Table of formation energy and Young's modulus: crystals that contain sulfur

Using UPET 0.3.1 and PET-OMat-S+D3(BJ), the formation energy and Young's modulus were calculated for 12 crystals that contain sulfur. The results are tabulated below.

```
crystal      structure  formation energy (eV/atom)  Young's modulus (GPa)
Hg2SeS          P2_1/m                       -0.16                   28.1
Hg3TeSeS          P3m1                       -0.12                   33.8
Bi6Te3Se2S4         Cm                       -0.32                   36.5
Cd4TeSeS2          I-4                       -0.56                   38.2
Al8Te4Se3S        P3m1                       -0.46                   42.2
Ga2In2Se3S          Cm                       -0.54                   42.3
Sn3Se4S2            Cm                       -0.43                   47.3
Al2GaSe2S           Cm                       -0.69                   47.7
Ga3InS6             P1                       -0.74                   57.2
ZrSn2Se2S4        P3m1                       -0.83                   58.6
TiSn2S6           C2/m                       -0.78                   58.7
Ca3Se2S          P-6m2                       -2.10                   83.4
```

The highest Young's modulus in the table belongs to Ca3Se2S (83.4 GPa), and the lowest to Hg2SeS (28.1 GPa). In general, the Young's modulus falls as the formation energy rises, though not in every case. The trend does not hold for Sn3Se4S2 and Cd4TeSeS2. Although the formation energy of Sn3Se4S2 is higher (-0.43 eV/atom compared with -0.56 eV/atom), its Young's modulus of 47.3 GPa is higher than the 38.2 GPa of Cd4TeSeS2.